Here we have 13 crystals that contain magnesium. Their lattice thermal conductivity at 300 K, minimum direct gap and formation energy were computed with r2SCAN, using VASP.

| crystal | structure | lattice thermal conductivity at 300 K (W/(m K)) | minimum direct gap (eV) | formation energy (eV/atom) |
|---|---|---|---|---|
| MgZnHgS3 | P3m1 | 2.3 | 1.3 | −0.913 |
| NaMgSb | P4/nmm | 2.4 | 1.6 | −0.655 |
| Mg3Cd2O5 | Immm | 8.3 | 2.4 | −2.255 |
| Mg3Cd2O5 | R-3m | 8.6 | 2.4 | −2.268 |
| MgZn2O3 | P-3m1 | 9.0 | 2.6 | −2.052 |
| MgZn3O4 | Pmmm | 11.3 | 2.1 | −1.929 |
| MgCd3O4 | P-4m2 | 12.7 | 0.6 | −1.590 |
| MgCd2O3 | P3m1 | 13.3 | 0.7 | −1.704 |
| Mg3Zn2O5 | Immm | 13.5 | 3.8 | −2.448 |
| MgSiO3 | R3c | 21.5 | 6.5 | −2.903 |
| MgScNO | P4/mmm | 26.8 | 1.3 | −2.544 |
| Mg3ZnO4 | P-43m | 42.3 | 3.4 | −2.588 |
| MgO | zinc blende | 124.9 | 4.3 | −2.887 |

If you compare crystals two at a time, the one with the higher lattice thermal conductivity at 300 K mostly has the lower formation energy. The tendency does not hold for MgCd3O4 and Mg3Cd2O5 (Immm). The lattice thermal conductivity at 300 K is 12.7 W/(m K) for MgCd3O4 and 8.3 W/(m K) for Mg3Cd2O5 (Immm), while the formation energy is −1.590 eV/atom and −2.255 eV/atom respectively, so the formation energy of MgCd3O4 is higher. The lattice thermal conductivity at 300 K runs from 2.3 W/(m K) for MgZnHgS3 up to 124.9 W/(m K) for MgO.